### Results for crystals of the CdI2 type: density and lattice parameter c

I've put the density and lattice parameter c of 9 crystals of the CdI2 type into the table below. The figures come from MEAM calculations run in LAMMPS 22 Jul 2025.

| crystal | density (g/cm³) | c (Å) |
|---|---|---|
| Co2Cu | 8.8 | 6.25 |
| Ni2Pd | 9.9 | 6.29 |
| CoNi2 | 8.9 | 6.12 |
| MnFe2 | 7.7 | 2.49 |
| FeCo2 | 8.5 | 6.26 |
| Co2Pd | 10.0 | 6.20 |
| Al2Ni | 4.4 | 6.25 |
| Co2Ni | 8.9 | 6.12 |
| Ni2Cu | 8.9 | 6.15 |

I can't see any clear relation between density and lattice parameter c in this table.